Change in volume per atom, distance to the site's neighbours and density of states near the Fermi level of point defects in crystals that contain germanium

The table lists the change in volume per atom, distance to the site's neighbours and density of states near the Fermi level of 12 point defects in crystals that contain germanium. All values were calculated with PBEsol in the unnamed plane-wave code.

| crystal | crystal structure | defect | change in volume (%) | mean distance to neighbours (Å) | DOS within 0.4 eV of the Fermi level (states/eV per atom) |
|---|---|---|---|---|---|
| YGe3 | Cmcm | Hf-doped, cell of 32 atoms | −1.80 | 2.9165 | 0.3 |
| Ge3Sn | C2/m | As-doped, cell of 32 atoms | 0.40 | 2.5926 | 0.2 |
| GeSn3C2 | P3m1 | 12.5% N | 0.89 | 2.2652 | 0.2 |
| Cu2GeSe2S | Imm2 | Ga-doped, cell of 30 atoms | −0.43 | 2.3867 | 0.3 |
| SiGeSn2 | P3m1 | In-doped, cell of 32 atoms | −0.20 | 2.5974 | 0.2 |
| PdPt3Si3Ge | Pm | Sb-doped, cell of 32 atoms | 2.30 | 2.7741 | 0.3 |
| CaMgSi2Ge2 | R3m | Sn-doped, cell of 24 atoms | 2.09 | 2.6136 | 0.2 |
| Ti2SiGe | C2/m | Ga-doped, cell of 28 atoms | 0.19 | 2.7902 | 0.6 |
| SiGeSn | P3m1 | 12.5% B | −3.75 | 2.1809 | 0.1 |
| NiPtSiGe | Pmn2_1 | Ag-doped, cell of 32 atoms | 0.62 | 2.6561 | 0.3 |
| SiGe2Sn | Pmn2_1 | In-doped, cell of 32 atoms | −0.22 | 2.6016 | 0.1 |
| TiSiGe | Fdd2 | Al-doped, cell of 36 atoms | 0.62 | 2.7344 | 0.4 |

There is a trend in the table. Crystals with a larger distance to the site's neighbours tend to have a higher density of states near the Fermi level. Compare Sn-doped CaMgSi2Ge2 with Ga-doped Cu2GeSe2S. The distance to the site's neighbours is larger for Sn-doped CaMgSi2Ge2 (2.6136 Å) than for Ga-doped Cu2GeSe2S (2.3867 Å). But the density of states near the Fermi level of Sn-doped CaMgSi2Ge2 (0.2 states/eV per atom) is lower than that of Ga-doped Cu2GeSe2S (0.3 states/eV per atom). One more exception is In-doped SiGe2Sn compared with GeSn3C2 with 12.5% N. Its distance to the site's neighbours is larger, 2.6016 Å against 2.2652 Å. Its density of states near the Fermi level is lower, 0.1 states/eV per atom against 0.2 states/eV per atom.